The table below lists the minimum direct gap, density and volume per atom of 7 crystals of space group P6_3/mmc, all calculated with PBE+D3 in SIESTA.

| crystal | minimum direct gap (eV) | density (g/cm³) | volume per atom (Å³) |
|---|---|---|---|
| InTe | 0.170 | 5.4 | 37.20 |
| InSe | 0.208 | 5.3 | 30.39 |
| InCuO2 | 0.548 | 6.2 | 14.15 |
| GaCuO2 | 1.498 | 6.1 | 11.23 |
| LuInO3 | 1.842 | 7.9 | 14.20 |
| Li3Sb | 1.947 | 3.1 | 19.00 |
| AlCuO2 | 2.597 | 5.1 | 10.06 |

In terms of volume per atom, the table spans from AlCuO2, at 10.06 Å³, up to InTe, at 37.20 Å³. A larger volume per atom generally goes along with a smaller minimum direct gap in this set. Among the departures from this tendency is Li3Sb. Its volume per atom of 19.00 Å³ exceeds the 14.15 Å³ of InCuO2, whereas its minimum direct gap (1.947 eV) is larger than the 0.548 eV found for InCuO2. Averaged over the 4 crystals that contain oxygen, the volume per atom is 12.41 Å³, while the remaining crystals average 28.86 Å³. A similar volume per atom does not guarantee a similar minimum direct gap. For InCuO2 and LuInO3, the volumes per atom are 14.15 Å³ and 14.20 Å³, while the minimum direct gaps are 0.548 eV and 1.842 eV.